For 10 point defects in crystals that contain cadmium, the table gives the substitution energy, maximum gap near the Fermi level and change in volume per atom. The calculations used PBE as implemented in VASP.

```
crystal     crystal structure                      defect  substitution energy (eV)  max. gap near the Fermi level (eV)  change in volume (%)
AlInCdO4                 Imma   P-doped, cell of 28 atoms                      5.90                               0.327                  4.02
MgCdSn2O6                  R3  Cu-doped, cell of 40 atoms                      5.33                               0.589                  0.15
Sc2CdS4                   I-4  Zn-doped, cell of 35 atoms                      4.12                               2.358                 -1.09
Zn3Cd2SeS4                R3m  As-doped, cell of 30 atoms                      2.26                               0.893                  0.90
ZnCdSeS            I2_12_12_1  As-doped, cell of 32 atoms                      1.97                               0.542                  0.74
Zn3CdSe4                P-43m  Cu-doped, cell of 32 atoms                      1.29                               0.812                 -2.27
CdCu2GeS4              Pmn2_1   P-doped, cell of 32 atoms                      1.12                               0.342                  0.17
MgZnCd2Te4                I-4  Al-doped, cell of 32 atoms                      0.89                               0.973                 -0.13
ZnCd3Se2S2                 Pm  In-doped, cell of 32 atoms                      0.75                               0.562                  1.15
ZnCdSe2                   R3m  Ga-doped, cell of 28 atoms                      0.74                               0.583                 -0.06
```

There is a tendency for the maximum gap near the Fermi level to decrease as the change in volume per atom increases. The tendency does not hold for As-doped Zn3Cd2SeS4 and Ga-doped ZnCdSe2. Although the change in volume per atom of As-doped Zn3Cd2SeS4 is larger (0.90 % against -0.06 %), its maximum gap near the Fermi level is larger (0.893 eV against 0.583 eV). Al-doped MgZnCd2Te4 and Cu-doped Zn3CdSe4 are also an exception. Al-doped MgZnCd2Te4 has the larger change in volume per atom (-0.13 % against -2.27 %), yet its maximum gap near the Fermi level is larger (0.973 eV against 0.812 eV). Each defect is neutral, and its energy is for atoms exchanged with the pure elements.